## Density and lattice parameter a across a set of crystals of space group R-3

We calculated the density and lattice parameter a of 6 crystals of space group R-3 with rMS-RPBEl, using VASP 6.6.1. The results are shown in the table below. The mean atomic mass in the table comes from the formula of each crystal, not from the calculations.

| crystal | density (g/cm³) | a (Å) | mean atomic mass (u) |
|---|---|---|---|
| MgGeSe3 | 4.80 | 6.6187 | 67 |
| MgSiSe3 | 4.44 | 6.4258 | 58 |
| BaBiO3 | 7.65 | 6.2576 | 79 |
| Ba2BiSbO6 | 7.20 | 6.1381 | 70 |
| BaSbO3 | 6.52 | 6.0581 | 61 |
| ZnGeH6 | 2.86 | 4.9092 | 18 |

The crystal with the highest density is BaBiO3 (7.65 g/cm³), and the one with the lowest density is ZnGeH6 (2.86 g/cm³). There is a tendency in the table: where the mean atomic mass is higher, the density is usually higher as well. It is a tendency, not a strict law, so some crystals may not follow it. MgGeSe3 does not follow this pattern. Its mean atomic mass of 67 u is higher than the 61 u of BaSbO3, yet its density, 4.80 g/cm³, is lower than that of BaSbO3 (6.52 g/cm³). Let us look at the reason MgGeSe3 is less dense than BaSbO3. Its atoms are heavier on average, which on its own would raise the density. However, they also take up more room (23.1 Å³ against 15.7 Å³ per atom), and because density is mean atomic mass over volume per atom, the larger volume outweighs the extra mass. We can split the table into two groups. The 3 crystals that contain oxygen have an average density of 7.12 g/cm³, and the other crystals average 4.03 g/cm³.